The work function, net spin moment per atom and surface energy of films that contain cobalt

For 9 films that contain cobalt, we collect here the work function, net spin moment per atom and surface energy as calculated with PBEsol using VASP 6.6.1.

```
crystal        crystal structure    film  work function (eV)  net moment per atom (μB)  surface energy (J/m²)
CoRh(10-11)                 R-3m   4.5 Å               4.962                      1.15                  2.514
MnCo2Si(110)             Heusler   7.9 Å               4.878                      1.10                  2.488
Co4NiPt2(100)               C2/m  12.7 Å               4.948                      1.22                  2.430
AlCoNiRu(110)              F-43m   6.1 Å               4.899                      0.36                  2.402
CoCu2(100)                  C2/m  18.4 Å               5.043                      0.48                  2.207
CoPdGe(100)               P4/nmm   3.6 Å               4.733                      0.45                  1.723
CoCuO4(100)                 Cmmm  12.1 Å               7.488                      0.24                  0.925
MnCoTeC(100)              Pmn2_1   8.8 Å               4.620                      0.25                  0.121
NaCoO2(010)                 Pmmn   8.6 Å               3.366                      0.25                  0.022
```

Looking down the table, the crystals with a higher surface energy mostly show a larger net spin moment per atom as well. CoCuO4(100) does not fit this tendency: its surface energy is higher than that of NaCoO2(010) (0.925 J/m² against 0.022 J/m²), yet its net spin moment per atom is smaller (0.24 μB against 0.25 μB). Of all entries, CoRh(10-11) shows the highest surface energy, 2.514 J/m², and NaCoO2(010) the lowest, 0.022 J/m².